### A table of crystals that contain tantalum with their mean nearest-neighbour distance and density

The table lists 18 crystals that contain tantalum with their mean nearest-neighbour distance and density, calculated with PBE in SIESTA. The formula alone fixes the mean atomic mass, so this column is not a calculated result.

| crystal | structure | mean nearest-neighbour distance (Å) | density (g/cm³) | mean atomic mass (u) |
|---|---|---|---|---|
| TaNbW2 | P2/m | 2.80 | 15.621 | 160.38 |
| TaCo2Ir | P4/mmm | 2.64 | 15.527 | 122.76 |
| TiTa7 | P2/m | 2.86 | 14.991 | 164.31 |
| YTaW4 | F-43m | 2.87 | 14.803 | 167.54 |
| TaN | P-62m | 2.09 | 13.983 | 97.48 |
| Ta2AlCo | Pmmm | 2.74 | 12.051 | 111.95 |
| TaMo2N3 | R32 | 2.20 | 10.946 | 69.15 |
| TaNbN2 | P31m | 2.09 | 10.800 | 75.47 |
| Ta2Pb2O7 | Fd-3m | 2.11 | 9.271 | 80.75 |
| HfTaNb2Si4 | Pmm2 | 2.63 | 8.280 | 82.20 |
| Ba2TaBiO6 | Fm-3m | 2.25 | 7.659 | 76.06 |
| Ba2ScTaO6 | P4/mmm | 2.19 | 6.908 | 59.66 |
| TaPO4 | Cmcm | 1.65 | 6.846 | 45.99 |
| Ta3VO10 | Pm | 1.85 | 6.514 | 53.84 |
| Ta2O5 | I4/mmm | 1.91 | 5.516 | 63.13 |
| Na2TaNbO6 | R3m | 2.07 | 5.456 | 41.58 |
| TaNbSe5 | Amm2 | 2.53 | 5.438 | 95.53 |
| CaTaVO6 | F-43m | 1.98 | 5.356 | 40.88 |

The mean nearest-neighbour distance ranges from 1.65 Å for TaPO4 to 2.87 Å for YTaW4. Comparing any two crystals, the one with the higher mean atomic mass usually has the larger mean nearest-neighbour distance too. TaN and Ba2TaBiO6 go against this tendency: TaN has the higher mean atomic mass (97.48 u against 76.06 u), yet its mean nearest-neighbour distance, 2.09 Å, is smaller than that of Ba2TaBiO6, 2.25 Å.